# Band gaps across a set of crystals that contain gallium

We calculated the band gaps of 10 crystals that contain gallium with vdW-DF-cx, running the calculations in SIESTA. The table gathers the results. Before these calculations, the crystal structures had been relaxed with a different method, PBEsol. The mean atomic mass was not calculated in the usual sense. You can get it from the formula alone.

```
crystal,structure,mean atomic mass (u),band gap (eV)
Ga2O3,Pbcn,37,2.407
GaAlAs2,I-42d,62,1.319
Ga2Se3,P6_122,75,1.188
Ga3AsP2,Cmc2_1,58,1.182
Al5Ga5C6N2,P3m1,32,0.695
Ga6Se7,P2_1/m,75,0.000
Mn2GaTlNi4,R-3m,77,0.000
GaAuMo2,P4/mmm,115,0.000
GaAuRu2,P4/mmm,117,0.000
HfGa,WC type,124,0.000
```

There is a tendency here, though not a strict law. A higher mean atomic mass generally goes with a smaller band gap. Not every pair follows this rule. GaAlAs2 has a higher mean atomic mass than Al5Ga5C6N2 (62 u against 32 u), yet its band gap is larger: 1.319 eV against 0.695 eV.